The following 13 crystals of space group Cm that contain vanadium were calculated with PET-OMAD-S. The program was UPET. The table shows their bulk modulus and Poisson's ratio. Unlike the other columns, the mean atomic mass requires no calculation. The formula determines it.

| crystal | bulk modulus (GPa) | mean atomic mass (u) | Poisson's ratio |
|---|---|---|---|
| ZrHfV4 | 132 | 78.91 | 0.4777 |
| HfVSiGe | 135 | 82.54 | 0.3556 |
| ZrNbV4 | 144 | 64.65 | 0.4517 |
| ZrTaV4 | 150 | 79.32 | 0.4287 |
| VGaC2 | 170 | 36.17 | 0.3460 |
| Hf2TaVC2 | 171 | 102.15 | 0.2924 |
| TaVWP3 | 205 | 84.78 | 0.2487 |
| VW2Si3 | 208 | 83.81 | 0.2691 |
| Hf2Ti3VN6 | 254 | 52.96 | 0.2534 |
| Zr2VWN4 | 272 | 59.16 | 0.2625 |
| Nb3V3CN5 | 306 | 42.80 | 0.2648 |
| V2W2B3C | 309 | 64.25 | 0.2385 |
| V2W2BC3 | 322 | 64.55 | 0.3270 |

Of all entries, V2W2BC3 has the highest bulk modulus (322 GPa). At the other end stands ZrHfV4, with 132 GPa. The bulk modulus and the Poisson's ratio tend to move in opposite directions. Where the bulk modulus is higher, the Poisson's ratio is mostly lower. Not every pair follows this. V2W2BC3 has a bulk modulus of 322 GPa, and TaVWP3 one of 205 GPa. The Poisson's ratio of V2W2BC3 is higher, however, at 0.3270 compared with 0.2487. On average, the bulk modulus is 277 GPa for the 3 crystals that contain nitrogen, and 195 GPa for the rest.